The table lists the surface energy, ionisation energy, band gap and electron affinity of 13 films that contain arsenic, calculated with PBEsol in GPAW 26.7.0.

```
crystal          crystal structure    film  surface energy (J/m²)  ionisation energy (eV)  band gap (eV)  electron affinity (eV)
In2BAs3(11-20)                P3m1   6.0 Å                   0.23                     4.6            0.3                     4.3
Na3AsS4(001)                 I-43m  10.5 Å                   0.30                     6.0            1.8                     4.2
Sb2AsS2(110)                  C2/m   7.3 Å                   0.44                     5.2            1.0                     4.2
Ga3InAs4(010)                   Cm   8.2 Å                   0.53                     5.2            1.3                     3.8
AlBAs2(11-20)                  R3m   3.7 Å                   0.54                     5.5            1.5                     4.1
MgGeAs2(110)                 I-42d   4.2 Å                   0.56                     5.4            1.1                     4.3
Ga3SbAs2(11-20)               P3m1   8.3 Å                   0.58                     4.8            0.8                     4.0
Al2InAsP2(100)                Imm2   4.0 Å                   0.67                     5.7            1.9                     3.8
InBAsP(100)                 Pmn2_1   7.4 Å                   0.68                     5.2            1.1                     4.2
AlInAsP(010)                    Pm  10.2 Å                   0.71                     5.3            0.8                     4.5
GaAlAs2(110)                 I-42d  10.0 Å                   0.77                     5.2            0.7                     4.5
AlAs(110)              zinc blende  12.0 Å                   0.81                     5.4            0.9                     4.4
Al3AsP2(11-20)                P3m1   7.8 Å                   0.90                     5.6            1.2                     4.4
```

Range of the band gap: from 0.3 eV for In2BAs3(11-20) to 1.9 eV for Al2InAsP2(100). Where the band gap is larger, the ionisation energy is usually higher too. Ga3InAs4(010) runs against this: its band gap is larger than that of AlAs(110) (1.3 eV against 0.9 eV), yet its ionisation energy is lower (5.2 eV against 5.4 eV).